Minimum optical phonon frequency and maximum zone-centre phonon frequency without LO shift of crystals of space group R32: calculated values

For each of 7 crystals of space group R32, the table gives the minimum optical phonon frequency and maximum zone-centre phonon frequency without LO shift as calculated with SevenNet-l3i5 in SevenNet.

| crystal | min. optical phonon at Γ (cm⁻¹) | max. phonon at Γ, no LO shift (cm⁻¹) |
|---|---|---|
| BaZrAl2O6 | −228.87 | 719.98 |
| AlGaO3 | 175.54 | 684.52 |
| Ca6Ti2CoPdO12 | −126.45 | 652.01 |
| AlInO3 | 145.16 | 672.07 |
| Li5Bi | 110.23 | 342.39 |
| SrLaSn2O6 | −94.51 | 439.93 |
| YScO3 | 155.27 | 580.29 |

Across the table, the maximum zone-centre phonon frequency without LO shift and the minimum optical phonon frequency vary without a clear pattern between them. In the phonon table, I list imaginary frequencies as negative numbers. A negative entry therefore means that the structure is not stable in this form.